Calculated values of mean nearest-neighbour distance and maximum zone-centre phonon frequency without LO shift for 11 crystals of four elements follow. Method: MACE-MPA-0, program: MACE. Unlike the other columns, mean atomic mass follows directly from the formula.

| crystal | mean nearest-neighbour distance (Å) | max. phonon at Γ, no LO shift (cm⁻¹) | mean atomic mass (u) |
|---|---|---|---|
| FeMoAsP (P3m1) | 2.349 | 311.8 | 64.42 |
| NiIrSiGe (Pmm2) | 2.435 | 282.2 | 87.91 |
| TaAg2AsO6 (R-3) | 2.013 | 760.8 | 56.76 |
| Zr2InAgO6 (I-42m) | 2.187 | 753.8 | 50.11 |
| GdY3Ni4Sb4 (P-43m) | 2.762 | 197.1 | 95.48 |
| Zr2NbSiO8 (P-4m2) | 1.977 | 713.0 | 35.95 |
| TiAlCoPt (P4mm) | 2.589 | 344.4 | 82.22 |
| Ta3Co5Rh2Ru2 (Pmm2) | 2.649 | 225.6 | 103.79 |
| Ti3CrW2N6 (P-6) | 1.991 | 541.1 | 53.94 |
| CaBe6CdS8 (P-42m) | 2.223 | 557.3 | 28.94 |
| TaAlCoCu (P4mm) | 2.516 | 313.2 | 82.60 |

Of all entries, TaAg2AsO6 reaches the highest maximum zone-centre phonon frequency without LO shift (760.8 cm⁻¹), while GdY3Ni4Sb4 has the lowest (197.1 cm⁻¹). As a rule, the entries with higher mean atomic masses show lower maximum zone-centre phonon frequencies without LO shift. Compare TaAg2AsO6 with CaBe6CdS8: mean atomic mass 56.76 u and 28.94 u, maximum zone-centre phonon frequency without LO shift 760.8 cm⁻¹ and 557.3 cm⁻¹. Here the higher mean atomic mass comes with the higher maximum zone-centre phonon frequency without LO shift. The 3 crystals that contain oxygen have a mean maximum zone-centre phonon frequency without LO shift of 742.5 cm⁻¹, the others one of 346.6 cm⁻¹.